**Data set on crystals of space group Pm-3: Young's modulus, lattice parameter a and density of states near the Fermi level**

In the table, 6 crystals of space group Pm-3 are listed together with their Young's modulus, lattice parameter a and density of states near the Fermi level, obtained from PBEsol calculations performed in the unnamed plane-wave code.

| crystal | Young's modulus (GPa) | a (Å) | DOS within 0.2 eV of the Fermi level (states/eV per atom) |
|---|---|---|---|
| V6AlSn | 67.72 | 4.83 | 1.65 |
| Ta6AlNi | 231.53 | 5.09 | 1.35 |
| V6SnSb | 181.55 | 4.89 | 1.13 |
| AgPtMo6 | 228.16 | 4.97 | 0.88 |
| CuPtMo6 | 296.29 | 4.91 | 0.84 |
| Ta6RhIr | 320.16 | 5.11 | 0.46 |

The smallest lattice parameter a was calculated for V6AlSn, 4.83 Å, whereas Ta6RhIr reaches the largest lattice parameter a in the set, 5.11 Å. The lattice parameters a roughly follow the Young's moduli, with the larger lattice parameters a found mostly among the crystals of higher Young's modulus. This does not hold for CuPtMo6 compared with Ta6AlNi. With a higher Young's modulus, 296.29 GPa versus 231.53 GPa, CuPtMo6 nonetheless has a smaller lattice parameter a, 4.91 Å versus 5.09 Å.